Shown below are 7 films with (110) faces with their minimum direct gap, electron affinity and ionisation energy. All values were calculated with HSE06 using VASP. The crystal structures had been relaxed with r2SCAN before these calculations.

| crystal | crystal structure | film | minimum direct gap (eV) | electron affinity (eV) | ionisation energy (eV) |
|---|---|---|---|---|---|
| MgScGa(110) | half-Heusler | 9.0 Å | 0.47 | 3.7 | 4.1 |
| NbN(110) | I4_1md | 5.1 Å | 0.67 | 2.5 | 3.1 |
| InN(110) | zinc blende | 14.1 Å | 0.91 | 4.8 | 5.8 |
| SnTe(110) | rock salt | 9.1 Å | 0.99 | 3.8 | 4.7 |
| CuI(110) | zinc blende | 10.5 Å | 2.93 | 2.7 | 5.6 |
| CuCl(110) | zinc blende | 7.5 Å | 3.31 | 3.2 | 6.5 |
| AlN(110) | zinc blende | 15.5 Å | 4.23 | 2.4 | 6.5 |

There is a tendency for a larger minimum direct gap to go with a higher ionisation energy. NbN(110) and MgScGa(110) go against this tendency. The minimum direct gap of NbN(110) is larger (0.67 eV against 0.47 eV), while its ionisation energy is lower: 3.1 eV against 4.1 eV.